We calculate the volume per atom, maximum atomic spin moment and density of states near the Fermi level of 12 crystals that contain cobalt with PBEsol in VASP, and the table below gives the results.

```
crystal	structure	volume per atom (Å³)	max. spin moment of an atom (μB)	DOS within 0.2 eV of the Fermi level (states/eV per atom)
Ga3Co2Ir	P4/mmm	12.264	0.32	0.4
Al3CoRh4	P3m1	13.272	1.07	0.7
Co2Pt2SiGe	P3m1	13.374	0.76	0.7
TiTaCoRu	Pmmm	14.225	1.20	0.8
KCo2Se2	I4/mmm	18.898	0.79	0.8
HfCoWSi2	I-4m2	14.756	0.73	0.9
AlCo2Ni	P2_1/m	11.077	1.29	0.9
Co5Cu3	Fmm2	10.749	1.61	1.0
CdFeCoPb	P4mm	16.158	2.59	1.1
Co2Ni3Pt3	P4mm	12.325	1.83	1.4
CoNi3	P4/mmm	10.522	1.76	1.5
TbCo2Ni3	Cmmm	12.943	5.78	1.8
```

TbCo2Ni3 has the largest maximum atomic spin moment in the table, 5.78 μB, and Ga3Co2Ir has the smallest maximum atomic spin moment, 0.32 μB. We see density of states near the Fermi level and maximum atomic spin moment move together in most rows: a crystal with a higher density of states near the Fermi level usually has a larger maximum atomic spin moment.

The tendency does not hold for HfCoWSi2 and Al3CoRh4. Although HfCoWSi2 has the higher density of states near the Fermi level of the two, 0.9 states/eV per atom against 0.7 states/eV per atom, its maximum atomic spin moment of 0.73 μB is smaller than the 1.07 μB of Al3CoRh4. A second exception involves CoNi3 and CdFeCoPb: CoNi3 has the higher density of states near the Fermi level (1.5 states/eV per atom against 1.1 states/eV per atom), yet its maximum atomic spin moment is smaller than that of CdFeCoPb (1.76 μB against 2.59 μB). For the remaining crystals the mean maximum atomic spin moment is 1.13 μB, while for the 4 that contain nickel it is 2.67 μB.